## Calculated mean nearest-neighbour distance, maximum zone-centre phonon frequency without LO shift and density of states near the Fermi level for crystals that contain arsenic

The table holds calculated mean nearest-neighbour distance, maximum zone-centre phonon frequency without LO shift and density of states near the Fermi level for 9 crystals that contain arsenic. All runs used LDA in Quantum ESPRESSO 7.5.

```
crystal   structure  mean nearest-neighbour distance (Å)  max. phonon at Γ, no LO shift (cm⁻¹)  DOS within 0.2 eV of the Fermi level (states/eV per atom)
TiAs      NiAs type                                2.557                                   291                                                        0.8
Al2AsP         R-3m                                2.533                                   327                                                        0.3
Li2CuAs     Heusler                                2.525                                   406                                                        0.3
ScAs      rock salt                                2.679                                   258                                                        0.1
SrPd2As2     I4/mmm                                2.669                                   222                                                        0.4
NiAs      NiAs type                                2.403                                   305                                                        0.5
CoAs      NiAs type                                2.360                                   337                                                        0.6
AlIn2As3      P-3m1                                2.705                                   228                                                        0.5
Li2AuAs     Heusler                                2.627                                   368                                                        0.3
```

I find the highest maximum zone-centre phonon frequency without LO shift for Li2CuAs (406 cm⁻¹) and the lowest for SrPd2As2 (222 cm⁻¹). As a rule, the mean nearest-neighbour distance is smaller where the maximum zone-centre phonon frequency without LO shift is higher, with some exceptions. Li2AuAs and NiAs do not fit the tendency. With 368 cm⁻¹ against 305 cm⁻¹, Li2AuAs has the higher maximum zone-centre phonon frequency without LO shift, while its mean nearest-neighbour distance of 2.627 Å is larger than the 2.403 Å of NiAs.